For 8 crystals that contain platinum, the table gives density, density of states near the Fermi level and mean nearest-neighbour distance. The values come from r2SCAN calculations that I run in VASP 6.6.1.

```
crystal       structure  density (g/cm³)  DOS within 0.2 eV of the Fermi level (states/eV per atom)  mean nearest-neighbour distance (Å)
Pd3Pt        Cu3Au type             14.2                                                      1.842                                 2.77
SrTiGa2Pt2         Imm2              9.4                                                      0.669                                 2.66
MnFePt6          P4/mmm             17.9                                                      0.637                                 2.74
VPt              P4/mmm             14.6                                                      0.623                                 2.69
ThPtPb            P-62m             14.3                                                      0.542                                 2.95
Hf2VPtSi4            Pm              9.3                                                      0.510                                 2.49
Al4Ni3Pt         P4/mmm              8.0                                                      0.396                                 2.51
LaPt2       cubic Laves             14.7                                                      0.362                                 2.92
```

Here the density of states near the Fermi level and the density seem unrelated, at least in any way the table makes clear. Pd3Pt and ThPtPb have nearly the same density, 14.2 g/cm³ and 14.3 g/cm³, but their density of states near the Fermi level differs clearly: 1.842 states/eV per atom against 0.542 states/eV per atom. The density of states near the Fermi level ranges from 0.362 states/eV per atom for LaPt2 up to 1.842 states/eV per atom for Pd3Pt.